## Point defects in crystals that contain carbon: distance to the site's neighbours and change in volume per atom

The table gives calculated distance to the site's neighbours and change in volume per atom for 6 point defects in crystals that contain carbon. The calculations were done in GPAW at the PBE level.

```
crystal   crystal structure                                                                defect  mean distance to neighbours (Å)  change in volume (%)
Si5SnC6                  Cm                                             B-doped, cell of 24 atoms                           2.0018                  1.63
Si3SnC4                P3m1  Sc-doped, +1.5% biaxial strain in the (0001) plane, cell of 32 atoms                           2.1536                  0.68
Cr3C2                  Pnma                                                               12.5% P                           2.2803                  4.59
Si3Ge2C3               Cmm2                                                               8.33% P                           1.9676                 −0.56
TiSi5C6                P3m1                                                               5.56% B                           2.0515                  0.83
Al4C3                  R-3m                                            Pb-doped, cell of 28 atoms                           2.1833                  4.75
```

In general, the change in volume per atom and the distance to the site's neighbours go up together, although not in every case. This does not hold for B-doped Si5SnC6 and Sc-doped Si3SnC4, though: the change in volume per atom of B-doped Si5SnC6 is larger (1.63 % compared with 0.68 %), yet its distance to the site's neighbours is smaller than that of Sc-doped Si3SnC4 (2.0018 Å compared with 2.1536 Å).